# Computed Drude plasma energy, density, density of states near the Fermi level and product of resistivity and mean free path of crystals that contain aluminium

This table collects calculated Drude plasma energy, density, density of states near the Fermi level and product of resistivity and mean free path for 11 crystals that contain aluminium. The calculations used PBE and were carried out in VASP. Compared with measurement, PBE usually gives slightly larger volumes and correspondingly slightly lower densities.

```
crystal,structure,Drude plasma energy (eV),density (g/cm³),DOS within 0.2 eV of the Fermi level (states/eV per atom),resistivity × mean free path (×10⁻¹⁶ Ω m²)
TiAl3,Imm2,5.04,3.3,0.45,13.51
Al3Pt2,P-3m1,5.40,9.6,0.18,17.14
YAl3,Fm-3m,7.07,3.5,0.61,7.89
AlNi3,Cu3Au type,4.31,7.4,0.87,9.92
Al2NiCu,Cm,6.06,5.7,0.24,12.32
AlCuMo2,P4/mmm,5.91,8.0,0.50,9.47
TiAl4,R-3m,5.92,3.1,0.58,10.28
Al3Rh2Ir,Cmmm,4.55,9.8,0.30,18.33
AlAgRhRu,F-43m,4.25,9.5,1.22,8.69
Al2Cu2Ag,R3m,7.09,6.5,0.29,9.93
LaAl2Ga2,P-3m1,4.35,4.8,0.50,15.91
```

The product of resistivity and mean free path mostly decreases as the density of states near the Fermi level increases, with some exceptions. The tendency does not hold for LaAl2Ga2 and Al2Cu2Ag. Although LaAl2Ga2 has a higher density of states near the Fermi level (0.50 states/eV per atom against 0.29 states/eV per atom), its product of resistivity and mean free path is larger (15.91 ×10⁻¹⁶ Ω m² against 9.93 ×10⁻¹⁶ Ω m²). Of the crystals in the table, AlAgRhRu has the highest density of states near the Fermi level, at 1.22 states/eV per atom, and Al3Pt2 has the lowest density of states near the Fermi level, at 0.18 states/eV per atom.